Work function, surface energy, density of states near the Fermi level and band gap for films that contain hydrogen

We calculated the work function, surface energy, density of states near the Fermi level and band gap for 7 films that contain hydrogen with PBEsol in Quantum ESPRESSO, and the results are listed below.

| crystal | crystal structure | film | work function (eV) | surface energy (J/m²) | DOS within 0.2 eV of the Fermi level (states/eV per atom) | band gap (eV) |
|---|---|---|---|---|---|---|
| Li4RhH4(001) | I4/m | 8.1 Å | 3.11 | 0.72 | 0.177 | 0.000 |
| CaNiGeH(100) | P4/nmm | 3.9 Å | 3.88 | 1.08 | 0.533 | 0.000 |
| NiH(110) | rock salt | 11.7 Å | 4.58 | 1.98 | 0.537 | 0.000 |
| Hf2HC(10-10) | R-3m | 5.7 Å | 3.94 | 2.96 | 0.554 | 0.000 |
| TiH2(110) | fluorite | 6.2 Å | 3.21 | 1.92 | 0.622 | 0.000 |
| TaVH(010) | Cm | 4.8 Å | 3.69 | 2.86 | 1.044 | 0.000 |
| YZrHCl(11-20) | R3m | 3.5 Å | 3.02 | 1.06 | 1.060 | 0.000 |

Of all the crystals in the table, Hf2HC(10-10) has the highest surface energy, 2.96 J/m², and Li4RhH4(001) has the lowest, 0.72 J/m². As a general tendency, the surface energy is higher where the work function is larger.

The trend is not followed by Li4RhH4(001) and YZrHCl(11-20). The work function of Li4RhH4(001) is larger (3.11 eV, against 3.02 eV for YZrHCl(11-20)), while the surface energy of Li4RhH4(001), at 0.72 J/m², is lower than the 1.06 J/m² of YZrHCl(11-20). The work function is almost equal for CaNiGeH(100) (3.88 eV) and Hf2HC(10-10) (3.94 eV). Their surface energy, however, differs clearly, with 1.08 J/m² for CaNiGeH(100) and 2.96 J/m² for Hf2HC(10-10).